Calculated effective hole mass and minimum direct gap of crystals that contain lithium

The table below lists the effective hole mass and minimum direct gap of 18 crystals that contain lithium, all calculated with LDA in SIESTA 5.4.2.

| crystal | structure | hole mass (mₑ) | minimum direct gap (eV) |
|---|---|---|---|
| LiZnSb | P6_3mc | 0.13 | 0.4 |
| Li2As3 | C2/m | 0.48 | 0.5 |
| BaLiAs | P-6m2 | 0.13 | 0.6 |
| Li4PCl | R-3m | 0.45 | 0.6 |
| Li2P3 | C2/m | 0.69 | 0.7 |
| LiIn3P2Te2 | P-4m2 | 0.22 | 0.8 |
| Li2Be2GeS | P4mm | 0.53 | 0.9 |
| Li3As | P6/mmm | 0.58 | 1.2 |
| LiBiO2 | P-6m2 | 0.23 | 1.5 |
| Li3N | P6/mmm | 1.34 | 1.5 |
| Li3Ag3I5Br | P3m1 | 0.68 | 1.5 |
| Li3Ag3BrCl5 | P3m1 | 0.83 | 1.5 |
| Li2MgNb2O7 | I4/mmm | 1.84 | 2.0 |
| LiAsO2 | P3m1 | 0.40 | 2.0 |
| LiPO2 | P3m1 | 0.49 | 2.1 |
| NaLiTa2O6 | R3 | 2.32 | 3.3 |
| LiScZr2O6 | C2/m | 1.38 | 3.4 |
| CaLi6Cl8 | Fm-3m | 1.06 | 6.2 |

The minimum direct gap and the effective hole mass tend to rise together: where the minimum direct gap is larger, the effective hole mass is mostly larger too. The tendency does not hold for every pair. LiAsO2 has the larger minimum direct gap (2.0 eV against 0.7 eV for Li2P3), yet its effective hole mass of 0.40 mₑ is smaller than that of Li2P3, at 0.69 mₑ. LiPO2 and Li3N likewise depart from the tendency, since LiPO2 has the larger minimum direct gap (2.1 eV versus 1.5 eV) while its effective hole mass of 0.49 mₑ is smaller than the 1.34 mₑ found for Li3N.